## Calculated values of mean nearest-neighbour distance and density of states near the Fermi level across crystals that contain tin

For 10 crystals that contain tin, we calculated the mean nearest-neighbour distance and density of states near the Fermi level with rev-vdW-DF2, using VASP, and the results are collected in the table below. Unlike the other columns, the mean atomic mass comes from the formula rather than from the calculations.

```
crystal	structure	mean nearest-neighbour distance (Å)	DOS within 0.2 eV of the Fermi level (states/eV per atom)	mean atomic mass (u)
TiSnTe4	P-3m1	2.88	0.541	112.83
MoSn2Te6	C2/m	2.84	0.626	122.11
SnTeSe	P2_1/m	2.82	0.150	108.43
WSn2Se4S2	P3m1	2.63	0.217	89.03
Hf2SnTeS5	P3m1	2.60	0.153	84.84
SnPbBr2O2	P4mm	2.54	0.512	86.29
GeSnBr2O2	P4mm	2.46	0.539	63.86
TiMoSnS6	Cm	2.44	0.468	50.54
CdSn3O4	P4mm	2.23	0.067	66.57
MnNi2SnS6	Cm	2.21	0.549	48.34
```

The values of the density of states near the Fermi level span from 0.067 states/eV per atom, found for CdSn3O4, to 0.626 states/eV per atom, found for MoSn2Te6. Within this table, the mean nearest-neighbour distance and the density of states near the Fermi level show no clear relation to each other. CdSn3O4 and MnNi2SnS6 have nearly the same mean nearest-neighbour distance (2.23 Å and 2.21 Å), but their density of states near the Fermi level differs clearly, at 0.067 states/eV per atom and 0.549 states/eV per atom.